Listed below are 6 crystals that contain gallium with their density, mean nearest-neighbour distance and formation energy. All values were computed with PET-MAD-S 1.6 using UPET 0.3.1.

```
crystal            density (g/cm³)  mean nearest-neighbour distance (Å)  formation energy (eV/atom)
Al2Ga2SbAs3 (C2)              4.60                                2.486                      −0.437
KZn2Ga (F-43m)                4.62                                3.036                       0.290
CaGa2As2 (R-3m)               4.75                                2.586                      −0.766
Ga2BiAs (P-4m2)               6.45                                2.566                      −0.178
La2ZnGaAg4 (R-3m)             8.07                                2.888                      −0.242
GaBi (CsCl type)              9.13                                3.205                       0.265
```

The table shows a broad positive relation between mean nearest-neighbour distance and formation energy: a larger mean nearest-neighbour distance usually accompanies a higher formation energy. The trend does not hold for CaGa2As2 relative to Al2Ga2SbAs3: mean nearest-neighbour distance 2.586 Å against 2.486 Å, formation energy −0.766 eV/atom against −0.437 eV/atom. The crystal with the larger mean nearest-neighbour distance thus has the lower formation energy. Although CaGa2As2 and Ga2BiAs nearly agree in mean nearest-neighbour distance, at 2.586 Å and 2.566 Å, their values of formation energy are distinct: −0.766 eV/atom and −0.178 eV/atom.